Calculations with r2SCAN in GPAW 26.7.0 were carried out for 13 films with (111) faces, and the resulting density of states near the Fermi level and work function are tabulated below. All structures used here had been relaxed beforehand, with PBEsol.

```json
[
  {"crystal": "Ag(111)", "crystal structure": "fcc", "film": "14.0 Å", "DOS within 0.2 eV of the Fermi level (states/eV per atom)": 0.266, "work function (eV)": 4.413},
  {"crystal": "In2Cu3(111)", "crystal structure": "–", "film": "10 Å, In at the surface", "DOS within 0.2 eV of the Fermi level (states/eV per atom)": 0.272, "work function (eV)": 3.162},
  {"crystal": "Li3As(111)", "crystal structure": "Cu3Au type", "film": "9.1 Å", "DOS within 0.2 eV of the Fermi level (states/eV per atom)": 0.349, "work function (eV)": 3.756},
  {"crystal": "Al2Pt(111)", "crystal structure": "antifluorite", "film": "13.6 Å", "DOS within 0.2 eV of the Fermi level (states/eV per atom)": 0.430, "work function (eV)": 4.234},
  {"crystal": "Co(111)", "crystal structure": "fcc", "film": "14.0 Å", "DOS within 0.2 eV of the Fermi level (states/eV per atom)": 0.688, "work function (eV)": 5.128},
  {"crystal": "Te(111)", "crystal structure": "Pm-3m", "film": "3.6 Å", "DOS within 0.2 eV of the Fermi level (states/eV per atom)": 0.740, "work function (eV)": 4.082},
  {"crystal": "W(111)", "crystal structure": "bcc", "film": "6.4 Å", "DOS within 0.2 eV of the Fermi level (states/eV per atom)": 0.833, "work function (eV)": 4.092},
  {"crystal": "IrRu2Ge3(111)", "crystal structure": "–", "film": "14 Å, Ir at the surface", "DOS within 0.2 eV of the Fermi level (states/eV per atom)": 0.834, "work function (eV)": 5.601},
  {"crystal": "Mo(111)", "crystal structure": "bcc", "film": "6.3 Å", "DOS within 0.2 eV of the Fermi level (states/eV per atom)": 0.997, "work function (eV)": 3.940},
  {"crystal": "Nb(111)", "crystal structure": "bcc", "film": "7.6 Å", "DOS within 0.2 eV of the Fermi level (states/eV per atom)": 1.017, "work function (eV)": 3.684},
  {"crystal": "Ir2Ru3(111)", "crystal structure": "–", "film": "11 Å, Ir at the surface", "DOS within 0.2 eV of the Fermi level (states/eV per atom)": 1.067, "work function (eV)": 5.299},
  {"crystal": "Ta(111)", "crystal structure": "bcc", "film": "7.6 Å", "DOS within 0.2 eV of the Fermi level (states/eV per atom)": 1.152, "work function (eV)": 3.795},
  {"crystal": "ZrTa(111)", "crystal structure": "–", "film": "10 Å, Ta at the surface", "DOS within 0.2 eV of the Fermi level (states/eV per atom)": 1.668, "work function (eV)": 4.596}
]
```

For the crystals listed here, the work function cannot be predicted from the density of states near the Fermi level in any clear way. The crystals W(111) and IrRu2Ge3(111) have nearly the same density of states near the Fermi level (0.833 states/eV per atom and 0.834 states/eV per atom), yet their values of work function differ clearly: 4.092 eV against 5.601 eV. The highest density of states near the Fermi level in the table is found for ZrTa(111), at 1.668 states/eV per atom, and the lowest density of states near the Fermi level for Ag(111), at 0.266 states/eV per atom.